The table lists the Fermi velocity, minimum optical phonon frequency and lattice parameter a of 6 crystals with the antifluorite structure, as calculated with LDA in SIESTA.

| crystal | mean Fermi velocity (×10⁵ m/s) | min. optical phonon at Γ (cm⁻¹) | a (Å) |
|---|---|---|---|
| Ga2Pd | 11.10 | 168.41 | 5.858 |
| Cd2Pt | 10.88 | 142.82 | 6.261 |
| Pd2Si | 5.76 | 199.88 | 5.611 |
| Pt2Si | 5.12 | 167.30 | 5.646 |
| Ni2Si | 4.56 | 260.41 | 5.201 |
| Cu2O | 1.17 | −294.13 | 5.005 |

Where the Fermi velocity is higher, the lattice parameter a is mostly larger too. An exception is found in Ga2Pd and Cd2Pt: the Fermi velocity of Ga2Pd is higher (11.10 ×10⁵ m/s against 10.88 ×10⁵ m/s), yet its lattice parameter a is smaller (5.858 Å against 6.261 Å). The largest lattice parameter a in the table is found for Cd2Pt (6.261 Å), the smallest for Cu2O (5.005 Å).

In the table of phonon frequencies, imaginary modes are listed as negative numbers. Where such a mode appears, the structure is not stable in the form in which it was computed.